# Calculated density and lattice parameter a of crystals of space group Aem2

We calculated the density and lattice parameter a of 10 crystals of space group Aem2 using PBEsol as implemented in GPAW 26.7.0. The table below collects the values. No calculation was needed for the mean atomic mass, which followed from each formula.

| crystal | mean atomic mass (u) | density (g/cm³) | a (Å) |
|---|---|---|---|
| GaAuTeS | 106.59 | 7.01 | 8.2620 |
| GaInHgTe4 | 127.93 | 6.53 | 8.6418 |
| ZnCu2GeSe4 | 72.62 | 5.60 | 7.8793 |
| GaAgTeS | 84.31 | 5.52 | 8.3997 |
| GaCuTeS | 73.23 | 5.39 | 7.9966 |
| ZnGeAs2 | 71.96 | 5.31 | 7.9967 |
| CuAg2AsS4 | 60.31 | 4.89 | 7.7371 |
| AlIn3SbP3 | 73.27 | 4.70 | 8.4071 |
| In2CdS4 | 67.18 | 4.45 | 7.9652 |
| ZnIn2S4 | 60.47 | 4.31 | 7.6806 |

Broadly, the crystals with the higher mean atomic masses were also those with the higher densities. Not every pair followed this tendency. AlIn3SbP3 had the higher mean atomic mass (73.27 u against 72.62 u for ZnCu2GeSe4), yet its density was lower: 4.70 g/cm³ against 5.60 g/cm³. What made AlIn3SbP3 less dense than ZnCu2GeSe4 was the space its atoms took up, 25.90 Å³ each compared with 21.53 Å³. Density is the mean atomic mass divided by the volume per atom, and the larger volume of AlIn3SbP3 outweighed the greater mass of its atoms. In2CdS4 and CuAg2AsS4 likewise went against the trend. With 67.18 u, In2CdS4 had a higher mean atomic mass than CuAg2AsS4 with 60.31 u, while the density of In2CdS4, 4.45 g/cm³, was lower than that of CuAg2AsS4, 4.89 g/cm³. In2CdS4 was less dense than CuAg2AsS4 even though its atoms were heavier. The reason was space: each atom took up 25.06 Å³, against 20.46 Å³ in CuAg2AsS4. Since density is the mean atomic mass divided by the volume per atom, the extra room more than offset the extra mass. The highest density belonged to GaAuTeS (7.01 g/cm³), the lowest to ZnIn2S4 (4.31 g/cm³).